## Films that contain zinc: band gap, electron affinity and ionisation energy

Calculations with sX-LDA in VASP gave the band gap, electron affinity and ionisation energy of 6 films that contain zinc. The table shows the results. These calculations start from structures relaxed beforehand with PBEsol.

| crystal | crystal structure | film | band gap (eV) | electron affinity (eV) | ionisation energy (eV) |
|---|---|---|---|---|---|
| Zn7Al7Sb2P5S7(11-20) | – | 13 Å, Sb at the surface | 1.877 | 4.134 | 6.0 |
| Zn7Al7As2P5S7(11-20) | – | 13 Å, As at the surface | 2.152 | 4.177 | 6.3 |
| ZnAlPS(11-20) | – | 13 Å, P at the surface | 2.170 | 4.174 | 6.3 |
| ZnBe3Cd2Te3Se3(10-10) | P31m | 18.3 Å | 2.256 | 3.705 | 6.0 |
| Zn7Al7P5S7N2(11-20) | – | 13 Å, N at the surface | 2.311 | 3.596 | 5.9 |
| ZnSnF6(10-10) | R-3 | 6.0 Å | 4.739 | 6.226 | 11.0 |

Of all crystals here, ZnSnF6(10-10) has the largest band gap, with 4.739 eV. At the other end is Zn7Al7Sb2P5S7(11-20), with 1.877 eV. We find no clear link between the ionisation energy and the band gap here.